**Calculated gap between filled and empty levels and maximum atomic spin moment of point defects in crystals that contain aluminium**

Here you find 13 point defects in crystals that contain aluminium with their gap between filled and empty levels and maximum atomic spin moment, each calculated with LDA in SIESTA 5.4.2. All calculations use geometries relaxed beforehand with r2SCAN.

| crystal | crystal structure | defect | gap between filled and empty levels (eV) | max. spin moment of an atom (μB) |
|---|---|---|---|---|
| AlGaB4N6 | Pm | N vacancy (site 3 of 6), cell of 23 atoms | 0.00 | 0.430 |
| ScAl2InN4 | P3m1 | In vacancy, cell of 31 atoms | 0.00 | 0.588 |
| ScAlN2 | R3m | Sc vacancy, cell of 27 atoms | 0.57 | 0.743 |
| Al3As2P | I-4m2 | P vacancy, cell of 29 atoms | 0.00 | 0.131 |
| InAlN2 | P3m1 | Pb-doped, cell of 36 atoms | 0.00 | 0.277 |
| Al3Ga2InN6 | Cm | C-doped, cell of 36 atoms | 0.06 | 0.494 |
| AlIn3P4 | P-43m | P interstitial, cell of 33 atoms | 0.00 | 0.431 |
| Na7Al3O8 | P-1 | Al vacancy (site 3 of 3), cell of 35 atoms | 0.07 | 0.831 |
| Ga3AlN4 | P-43m | Pb-doped, cell of 32 atoms | 0.00 | 0.156 |
| AlGaO3 | R32 | Al vacancy, cell of 39 atoms | 0.02 | 0.492 |
| MgAl4CdO8 | F-43m | Mg-on-Al antisite, cell of 28 atoms | 0.00 | 0.147 |
| Al2SiO5 | Pnma | N-doped, cell of 32 atoms | 0.87 | 0.759 |
| AlPO4 | C222_1 | Zn-doped, cell of 24 atoms | 0.00 | 0.122 |

The maximum atomic spin moment is largest for the Al vacancy in Na7Al3O8, at 0.831 μB, and smallest for Zn-doped AlPO4, at 0.122 μB. In general, a larger maximum atomic spin moment goes with a larger gap between filled and empty levels in this table. The In vacancy in ScAl2InN4 does not fit this tendency: its maximum atomic spin moment is larger than that of the Al vacancy in AlGaO3 (0.588 μB against 0.492 μB), yet its gap between filled and empty levels is smaller, 0.00 eV against 0.02 eV. Split the table into the 3 crystals that contain phosphorus and the rest. The mean maximum atomic spin moment is 0.228 μB in the first group and 0.492 μB in the second.